# Results for point defects in crystals that contain aluminium: change in volume per atom and distance to the site's neighbours

We calculate change in volume per atom and distance to the site's neighbours for 11 point defects in crystals that contain aluminium with r2SCAN, using VASP, and list them below.

| crystal | crystal structure | defect | change in volume (%) | mean distance to neighbours (Å) |
|---|---|---|---|---|
| CaAl2 | cubic Laves | 12.5% Zr | -2.829 | 3.2613 |
| Al4GaP5 | Imm2 | Si-doped, cell of 30 atoms | -1.195 | 2.2799 |
| Al6O | R-3m | 25% Cl | -0.738 | 2.7601 |
| AlRh | CsCl type | Pt-doped, cell of 32 atoms | 0.533 | 2.6143 |
| Ti4AlSi3 | I4/mmm | As-doped, cell of 32 atoms | 0.710 | 2.7841 |
| AlWMo2 | Heusler | 12.5% Hg | 1.030 | 2.7839 |
| AlAs | zinc blende | Bi-doped, cell of 54 atoms | 1.274 | 2.6379 |
| Sc5Al3N8 | P-6m2 | 12.5% C | 1.714 | 2.1471 |
| NbAl3 | I4/mmm | Pb-doped, cell of 36 atoms | 1.734 | 2.9152 |
| AlIr | CsCl type | 6.25% Pb | 2.905 | 2.6984 |
| Y3Sc2Al2N7 | R3m | S-doped, cell of 42 atoms | 3.035 | 2.5019 |

Knowing the distance to the site's neighbours of a crystal here says little about its change in volume per atom. At the top in change in volume per atom stands S-doped Y3Sc2Al2N7 with 3.035 %, at the bottom CaAl2 with 12.5% Zr with -2.829 %.